# Density and volume per atom across a set of crystals of space group I4mm that contain selenium

The table below gives the density and volume per atom of 8 crystals of space group I4mm that contain selenium, calculated with PBE in VASP.

```
crystal      density (g/cm³)  volume per atom (Å³)
CdPb2Te2Se             7.570                  31.5
Pb5Te3SeS              7.720                  32.9
Ge5Te2SeS2             5.173                  24.4
Ge4PbTe3Se2            6.048                  28.5
HfWSe5                 4.417                  40.7
Sn5Te2SeS2             5.555                  29.7
Pb5Te2SeS2             7.476                  31.9
Hg5Te2SeS2             9.143                  25.5
```

If we sort the table by volume per atom, HfWSe5 comes out on top with 40.7 Å³ and Ge5Te2SeS2 at the bottom with 24.4 Å³. In this table there is no clear relation between volume per atom and density. The density follows directly from two numbers: the mean atomic mass and the volume per atom. Their ratio, with mass in u and volume in Å³, times 1.6605 gives g/cm³.